The following table holds the maximum gap near the Fermi level and distance to the site's neighbours of 11 point defects in crystals that contain oxygen. Each value was obtained from an LDA calculation in SIESTA.

| crystal | crystal structure | defect | max. gap near the Fermi level (eV) | mean distance to neighbours (Å) |
|---|---|---|---|---|
| Na3ClO | Pm-3m | Br-doped, cell of 40 atoms | 2.224 | 3.131 |
| BaSnO3 | cubic perovskite | 16.7% S | 0.593 | 2.462 |
| MgZnO2 | Cm | 25% Li, −2% biaxial strain in the (10-10) plane | 2.292 | 1.943 |
| ScAlGa2O6 | R3 | 8.33% N | 3.139 | 2.013 |
| Mg2ZnCdO4 | P3m1 | 25% Cl | 0.318 | 2.578 |
| SnO2 | P4_2/mnm | Zr-doped, cell of 24 atoms | 1.138 | 2.079 |
| SiGeN2O | P2_1 | 25% B | 3.709 | 1.542 |
| MoO3 | – | 8.33% P, sheet | 0.295 | 2.206 |
| NaRhO2 | R-3m | 25% Ca | 1.127 | 2.333 |
| SiO2 | rutile | 12.5% N | 4.322 | 1.791 |
| Ba2ZrSnO6 | P4/mmm | 16.7% N | 2.287 | 2.084 |

- The distance to the site's neighbours is largest for Br-doped Na3ClO (3.131 Å). It is smallest for SiGeN2O with 25% B (1.542 Å).
- The maximum gap near the Fermi level mostly falls as the distance to the site's neighbours rises.
- Compare Br-doped Na3ClO with MoO3 with 8.33% P. The distance to the site's neighbours is 3.131 Å for Br-doped Na3ClO and 2.206 Å for MoO3 with 8.33% P. The maximum gap near the Fermi level, however, is 2.224 eV for Br-doped Na3ClO and 0.295 eV for MoO3 with 8.33% P, so it is larger for Br-doped Na3ClO.